Calculated density, mean nearest-neighbour distance and maximum atomic spin moment of crystals of space group I4/mmm that contain oxygen

Calculations were carried out with VASP at the r2SCAN level for 10 crystals of space group I4/mmm that contain oxygen. The density, mean nearest-neighbour distance and maximum atomic spin moment obtained are listed below. The mean atomic mass was determined from the formula of each crystal, not from the calculations.

\begin{tabular}{lrrrr}
\hline
crystal & density (g/cm³) & mean nearest-neighbour distance (Å) & max. spin moment of an atom (μB) & mean atomic mass (u) \\
\hline
Eu4As2O & 7.2 & 2.6687 & 6.6 & 111 \\
Ba2MnCu2Se2O2 & 6.4 & 2.4360 & 4.4 & 72 \\
La2Mn2Se2O3 & 6.1 & 2.3661 & 4.4 & 66 \\
Ba2GaFeO4F2 & 6.4 & 2.1588 & 4.1 & 50 \\
Sr3Mn2O7 & 5.5 & 2.0742 & 2.7 & 40 \\
Nd2CuO4 & 7.5 & 2.1661 & 2.6 & 59 \\
Sr2CrO4 & 5.3 & 2.0926 & 2.0 & 42 \\
Sc2NiO4 & 4.7 & 1.8931 & 1.6 & 30 \\
K2NiO2 & 2.9 & 2.1016 & 1.3 & 34 \\
VPb2O4 & 9.3 & 2.1227 & 1.1 & 76 \\
\hline
\end{tabular}

Among the crystals listed, the maximum atomic spin moment is largest for Eu4As2O, at 6.6 μB, and smallest for VPb2O4, at 1.1 μB. Where the maximum atomic spin moment is larger, the mean nearest-neighbour distance is mostly larger too. A departure from this tendency is seen for Sr3Mn2O7 and VPb2O4. Although the maximum atomic spin moment of Sr3Mn2O7 (2.7 μB) is larger than that of VPb2O4 (1.1 μB), its mean nearest-neighbour distance is smaller, at 2.0742 Å against 2.1227 Å.